The table below lists the band gaps of 19 crystals of space group P-4m2, as calculated with B3LYP in VASP 6.6.1. The crystal structures had been relaxed with PBEsol before these calculations. The mean atomic mass is determined by the formula alone and does not come from the calculations.

| crystal | band gap (eV) | mean atomic mass (u) |
|---|---|---|
| MgZnTe2 | 2.86 | 86.2 |
| In2SbP | 0.73 | 95.6 |
| Hg4TeSeS2 | 0.00 | 134.1 |
| SiSnC2 | 2.56 | 42.7 |
| LiIn3Sb2Te2 | 1.26 | 106.3 |
| Ga2SbAs | 0.94 | 84.0 |
| Cd2SeS | 2.14 | 84.0 |
| TiGeO4 | 3.98 | 30.7 |
| GaIn3N4 | 1.31 | 58.8 |
| In3AgSb2Te2 | 0.76 | 118.9 |
| Si7Ge8Sn | 1.47 | 56.0 |
| GaAl3N4 | 5.15 | 25.8 |
| Y3GaN4 | 2.72 | 49.1 |
| ZnCdTe2 | 2.09 | 108.2 |
| KIn3Sb2Te2 | 1.09 | 110.3 |
| TiSiC2 | 2.00 | 25.0 |
| Zn2SeS | 3.17 | 60.4 |
| AlBAs2 | 1.87 | 46.9 |
| NaIn3Sb2Te2 | 1.14 | 108.3 |

Crystals with a larger band gap mostly have a lower mean atomic mass. MgZnTe2 and AlBAs2 run against this tendency. Although MgZnTe2 has the larger band gap (2.86 eV, compared with 1.87 eV for AlBAs2), its mean atomic mass of 86.2 u is higher than the 46.9 u of AlBAs2. Along LiIn3Sb2Te2 1.26 eV, NaIn3Sb2Te2 1.14 eV, KIn3Sb2Te2 1.09 eV, where only one element moves down its group, each step is accompanied by a fall in the band gap.